# Comparing maximum gap near the Fermi level and maximum atomic spin moment across point defects in crystals that contain lithium

In this example we look at 7 point defects in crystals that contain lithium. For each of them the table gives the maximum gap near the Fermi level and maximum atomic spin moment, all calculated with SCAN using VASP. It is important to know that the atomic positions and cell shapes came from an earlier relaxation with r2SCAN.

| crystal | crystal structure | defect | max. gap near the Fermi level (eV) | max. spin moment of an atom (μB) |
|---|---|---|---|---|
| Li5NCl2 | R-3m | C-doped, cell of 32 atoms | 1.43 | 0.36 |
| Li2ZrTeO6 | R3 | Zr vacancy, cell of 39 atoms | 2.10 | 0.65 |
| LiNbO3 | R3c | 7.14% Te | 2.29 | 0.21 |
| LiBO2 | P2_1/c | Cl-doped, cell of 32 atoms | 2.52 | 0.28 |
| LiIO3 | P6_3 | Sn-doped, cell of 30 atoms | 2.83 | 0.18 |
| LiHO | – | Li vacancy, sheet, cell of 23 atoms | 4.33 | 0.21 |
| LiAsF6 | R-3 | Si-doped, cell of 32 atoms | 6.21 | 0.15 |

The maximum gap near the Fermi level and the maximum atomic spin moment generally move in opposite directions here: where the maximum gap near the Fermi level is larger, the maximum atomic spin moment is usually smaller. Not every pair follows the trend, however. The Zr vacancy in Li2ZrTeO6 has a larger maximum gap near the Fermi level than C-doped Li5NCl2, with 2.10 eV compared with 1.43 eV, but its maximum atomic spin moment of 0.65 μB is larger than the 0.36 μB of C-doped Li5NCl2. If we sort the table by maximum atomic spin moment, the Zr vacancy in Li2ZrTeO6 comes out on top with 0.65 μB, and Si-doped LiAsF6 sits at the bottom with 0.15 μB.